Calculations with rev-vdW-DF2, carried out in VASP 6.6.1, provide the volume per atom, formation energy and density of the 11 crystals that contain indium listed in the table below. The mean atomic mass listed in the table is not a result of the calculations but follows directly from the chemical formula. Calculations of this kind do not establish whether all of these crystals can be synthesised, and some of them exist only on paper.

| crystal | structure | mean atomic mass (u) | volume per atom (Å³) | formation energy (eV/atom) | density (g/cm³) |
|---|---|---|---|---|---|
| InB7P8 | Pmm2 | 27 | 17.401 | 0.31 | 2.61 |
| CaInH2N | P-6m2 | 34 | 20.168 | 0.06 | 2.81 |
| InB5P6 | Amm2 | 30 | 17.387 | 0.26 | 2.82 |
| In2B2PN3 | P-6m2 | 41 | 16.190 | 1.81 | 4.16 |
| ScInPI | P-6m2 | 79 | 30.903 | -0.75 | 4.27 |
| ScInPI | P4mm | 79 | 29.977 | -0.68 | 4.40 |
| Al4In2PN5 | P3m1 | 37 | 13.740 | -0.82 | 4.42 |
| Ga5InAs6 | P3m1 | 76 | 24.312 | -0.28 | 5.20 |
| In2B2AsN3 | P-6m2 | 46 | 13.508 | 0.61 | 5.66 |
| InGe2SbTe5 | P3m1 | 113 | 29.583 | -0.15 | 6.36 |
| In2GeTe4 | R-3m | 116 | 30.124 | -0.20 | 6.40 |

Of the crystals in the table, In2GeTe4 has the highest density (6.40 g/cm³) and InB7P8 the lowest (2.61 g/cm³). The density and the mean atomic mass tend to increase together: crystals with a higher density mostly show a higher mean atomic mass.

In2B2AsN3 departs from this tendency: its density is higher than that of ScInPI (P-6m2) (5.66 g/cm³ against 4.27 g/cm³), yet its mean atomic mass is lower (46 u against 79 u). The volume per atom of ScInPI (P-6m2) is 30.903 Å³, compared with 13.508 Å³ for In2B2AsN3. This alone explains why ScInPI (P-6m2) is the less dense of the two despite its heavier atoms, since density is obtained by dividing the mean atomic mass by the volume per atom. A similar density, 4.40 g/cm³ for ScInPI (P4mm) and 4.42 g/cm³ for Al4In2PN5, does not imply a similar mean atomic mass: the values are 79 u and 37 u. A mean density of 3.78 g/cm³ is found for the 6 crystals that contain phosphorus, compared with 5.29 g/cm³ for the rest of the table.